### Crystals that contain rubidium: calculated band gaps

Here we look at 10 crystals that contain rubidium. Their band gaps, as listed below, are results of calculations with PBEsol, performed in VASP 6.6.1. It should be mentioned that the crystal structures were taken from an earlier relaxation with PBE. Only the mean atomic mass is not a calculated quantity here, as it follows from the formula.

| crystal | structure | band gap (eV) | mean atomic mass (u) |
|---|---|---|---|
| RbHO | P2_1/m | 2.844 | 34.2 |
| RbYV2O6 | P4/mmm | 0.000 | 37.2 |
| Rb2K2PCl | R-3m | 0.000 | 52.6 |
| Rb2IrF6 | P-3m1 | 0.000 | 53.0 |
| Rb2PtF6 | P-3m1 | 2.505 | 53.3 |
| RbNaICl | P4mm | 3.619 | 67.7 |
| Rb2SnBr3Cl3 | Fmm2 | 1.622 | 70.6 |
| Rb5CuSe3 | P-62m | 0.360 | 80.9 |
| RbKIBr | P4/mmm | 3.856 | 82.8 |
| Rb5Ag3 | P3m1 | 0.000 | 93.9 |

Knowing the band gap of a crystal in this table does not allow a reliable guess at its mean atomic mass.

Not every crystal in this list is known to be makeable. Calculations of this kind cannot decide that, and some of these crystals exist only on paper.